### Crystals of space group Imm2: band gap and transverse speed of sound

Listed here are 21 crystals of space group Imm2, each with its band gap and transverse speed of sound as calculated in the unnamed plane-wave code at the PBEsol level.

<table>
<tr><th>crystal</th><th>band gap (eV)</th><th>transverse speed of sound (km/s)</th></tr>
<tr><td>HfAu7Pt</td><td>0.0</td><td>1.142</td></tr>
<tr><td>Al5Sb2As3</td><td>0.7</td><td>2.951</td></tr>
<tr><td>ZnCdHgTe3</td><td>0.2</td><td>1.587</td></tr>
<tr><td>In5SbAs4</td><td>0.0</td><td>2.113</td></tr>
<tr><td>MgZnAl2Ga2O8</td><td>3.5</td><td>4.267</td></tr>
<tr><td>MgCdHg3S5</td><td>0.3</td><td>1.651</td></tr>
<tr><td>Zn3SeS2</td><td>1.7</td><td>2.650</td></tr>
<tr><td>Al5AsP4</td><td>1.3</td><td>4.095</td></tr>
<tr><td>TaMoN2</td><td>0.0</td><td>4.263</td></tr>
<tr><td>Ga5As4P</td><td>0.7</td><td>2.973</td></tr>
<tr><td>In2AuSb3</td><td>0.0</td><td>0.974</td></tr>
<tr><td>NbMoN2</td><td>0.0</td><td>4.973</td></tr>
<tr><td>Zr3Mn3Ir3Si2Ge</td><td>0.5</td><td>2.730</td></tr>
<tr><td>Al5Sb3As2</td><td>0.9</td><td>2.823</td></tr>
<tr><td>AlGa2AsN2</td><td>0.0</td><td>3.659</td></tr>
<tr><td>VMoN2</td><td>0.0</td><td>5.552</td></tr>
<tr><td>TiTaWC3</td><td>0.0</td><td>4.329</td></tr>
<tr><td>Nb2AsP</td><td>0.0</td><td>3.811</td></tr>
<tr><td>Ge3Sn2C</td><td>0.0</td><td>2.592</td></tr>
<tr><td>HfTaMoC3</td><td>0.0</td><td>4.085</td></tr>
<tr><td>AgSi2P3</td><td>0.0</td><td>3.322</td></tr>
</table>

Of all the crystals in the table, VMoN2 has the highest transverse speed of sound at 5.552 km/s, while In2AuSb3 has the lowest at 0.974 km/s. Knowing the transverse speed of sound of a crystal here does not tell you much about its band gap, since the two are not related in any obvious way. MgZnAl2Ga2O8 and TaMoN2 match closely in transverse speed of sound (4.267 km/s versus 4.263 km/s) but are well apart in band gap, where MgZnAl2Ga2O8 has 3.5 eV and TaMoN2 has 0.0 eV. A clean trend appears in the series VMoN2 5.552 km/s, NbMoN2 4.973 km/s, TaMoN2 4.263 km/s: as one element is exchanged for the next one down its group, the transverse speed of sound goes down at each step. Averaged over the 4 crystals that contain molybdenum, the transverse speed of sound is 4.718 km/s, compared with 2.804 km/s for the rest.